We calculated the Fermi velocity, volume per atom and density of 6 crystals of three elements with r2SCAN, using VASP 6.6.1. The table collects the results.

```
crystal,structure,mean Fermi velocity (×10⁵ m/s),volume per atom (Å³),density (g/cm³)
InCuAu2,Heusler,13.94,17.032,13.9
LiPd2Ge,Heusler,7.66,13.688,8.9
TiNbC2,R-3m,6.49,10.723,6.4
TiVSi2,Pmm2,4.87,13.612,4.7
Cd2AsI,P-6m2,4.66,27.447,6.5
AlCoNi,half-Heusler,2.13,13.594,5.9
```

The density ranges from 4.7 g/cm³ for TiVSi2 up to 13.9 g/cm³ for InCuAu2. Crystals with a higher Fermi velocity mostly have a higher density too. Cd2AsI and TiNbC2 are one counterexample. The Fermi velocity of TiNbC2 (6.49 ×10⁵ m/s) is higher than that of Cd2AsI (4.66 ×10⁵ m/s), but the density of TiNbC2 (6.4 g/cm³) is lower than that of Cd2AsI (6.5 g/cm³).